## Crystals with the wurtzite structure: static permittivity, lattice parameter c and minimum optical phonon frequency

Below are static permittivity, lattice parameter c and minimum optical phonon frequency of 9 crystals with the wurtzite structure. All values were calculated with r2SCAN+D3(BJ)-ATM in the unnamed code.

```
crystal  static relative permittivity  c (Å)  min. optical phonon at Γ (cm⁻¹)
MgS                                 6  6.425                             91.5
BN                                  7  4.202                            487.7
MgTe                                7  7.421                             40.5
AlN                                 8  4.966                            249.4
ZnS                                 8  6.224                             71.0
CdS                                 9  6.742                             41.0
AlP                                10  6.333                            110.2
GaN                                10  5.173                            142.3
GaP                                11  6.315                             81.0
```

The largest lattice parameter c belongs to MgTe (7.421 Å), the smallest to BN (4.202 Å). The lattice parameter c and the minimum optical phonon frequency tend to move in opposite directions: a larger lattice parameter c mostly comes with a lower minimum optical phonon frequency.

An exception: MgS has a larger lattice parameter c than ZnS (6.425 Å against 6.224 Å), while its minimum optical phonon frequency is higher (91.5 cm⁻¹ against 71.0 cm⁻¹). Down one group the lattice parameter c rises steadily, as the series BN 4.202 Å, AlN 4.966 Å, GaN 5.173 Å shows. 3 crystals here contain nitrogen. Their lattice parameter c averages 4.780 Å, against 6.577 Å for the others.